9 crystals of four elements were calculated with r2SCAN in VASP 6.6.1. The table gives their bulk modulus and mean nearest-neighbour distance.

| crystal | structure | bulk modulus (GPa) | mean nearest-neighbour distance (Å) |
|---|---|---|---|
| Ba2ZrTiO6 | P4mm | 151 | 2.1518 |
| BaTaPO2 | P4/mmm | 144 | 2.3366 |
| Pb4Te2SeS | Pmmm | 47 | 3.1446 |
| Y2ScGaN4 | P2/m | 180 | 2.2620 |
| Ca6SiGeO2 | Fm-3m | 65 | 2.5507 |
| Ca6SiGeN2 | Fm-3m | 61 | 2.5977 |
| NaLaBiI | P4/mmm | 35 | 3.2766 |
| CsSn2AsBr2 | P-6m2 | 30 | 3.1849 |
| Cd2SnPbP4 | I-4 | 61 | 2.5499 |

The mean nearest-neighbour distance and the bulk modulus tend to move in opposite directions across the table. Compare Y2ScGaN4 with Ba2ZrTiO6: mean nearest-neighbour distance 2.2620 Å and 2.1518 Å, bulk modulus 180 GPa and 151 GPa. Here the larger mean nearest-neighbour distance comes with the higher bulk modulus.